Computed effective hole mass, electronic permittivity and band gap for a set of crystals that contain silicon

Using the unnamed code at the r2SCAN+D3(BJ)-ATM level, the effective hole mass, electronic permittivity and band gap were computed for 7 crystals that contain silicon, and the table below reports them. These calculations start from structures relaxed in a preceding step with r2SCAN. The mean atomic mass listed here is derived from the formula, not computed by the workflow.

| crystal | hole mass (mₑ) | electronic relative permittivity | mean atomic mass (u) | band gap (eV) |
|---|---|---|---|---|
| Ti2SiGeO8 (Immm) | 1.681 | 5.26 | 27.0 | 1.622 |
| Si2Ge3SnN8 (Pm) | 1.427 | 4.67 | 36.1 | 2.736 |
| Mg2SiGeN4 (P2_1) | 1.614 | 4.35 | 25.7 | 4.056 |
| Ti2SiGeO8 (C2) | 2.105 | 2.57 | 27.0 | 4.579 |
| ScGaSiGeO7 (P1) | 2.990 | 3.45 | 29.8 | 4.647 |
| Si3Ge2SnN8 (Pm) | 1.391 | 4.54 | 32.9 | 3.081 |
| TiSi2GeO8 (C2) | 2.580 | 2.57 | 25.4 | 4.961 |

For most pairs of crystals in the table, the one whose band gap is larger has the lower electronic permittivity. The comparison between ScGaSiGeO7 and Ti2SiGeO8 (C2) departs from this pattern, since ScGaSiGeO7 has the larger band gap, 4.647 eV against 4.579 eV, while its electronic permittivity is higher, 3.45 against 2.57. For the 4 entries that contain oxygen, the electronic permittivity averages 3.46, compared with 4.52 for all other entries.